We calculated density of states near the Fermi level, maximum atomic spin moment and surface energy for 12 films with (010) faces with PBE, using VASP. The table gives the results.

| crystal | crystal structure | film | DOS within 0.2 eV of the Fermi level (states/eV per atom) | max. spin moment of an atom (μB) | surface energy (J/m²) |
|---|---|---|---|---|---|
| VBiN2F2(010) | Cmmm | 15.1 Å | 0.567 | 0.98 | 0.164 |
| TiCrO4(010) | Cmmm | 9.7 Å | 0.331 | 2.51 | 0.497 |
| CrSb2(010) | Pnnm | 6.9 Å | 0.598 | 3.40 | 0.744 |
| FeSb2(010) | Pnnm | 16.3 Å | 0.843 | 2.01 | 0.923 |
| NbMn(010) | Cmmm | 9.0 Å | 1.092 | 2.06 | 1.903 |
| Ni2Pt(010) | P2_1/m | 6.7 Å | 1.649 | 0.86 | 2.009 |
| Fe3Ni2(010) | Fmmm | 7.6 Å | 1.009 | 2.85 | 2.227 |
| FeNi(010) | P4/mmm | 7.2 Å | 1.250 | 2.96 | 2.240 |
| Fe3Co2Ni(010) | Cmmm | 17.5 Å | 0.980 | 2.93 | 2.295 |
| Fe2Co(010) | Fmmm | 10.1 Å | 0.785 | 2.76 | 2.314 |
| FeB(010) | Pnma | 7.4 Å | 0.921 | 1.69 | 3.090 |
| FeCoB(010) | Pbcm | 7.5 Å | 0.945 | 2.62 | 3.115 |

The surface energy varies without clear regard to the maximum atomic spin moment. CrSb2(010) has the largest maximum atomic spin moment in the table, 3.40 μB. The smallest maximum atomic spin moment, 0.86 μB, belongs to Ni2Pt(010).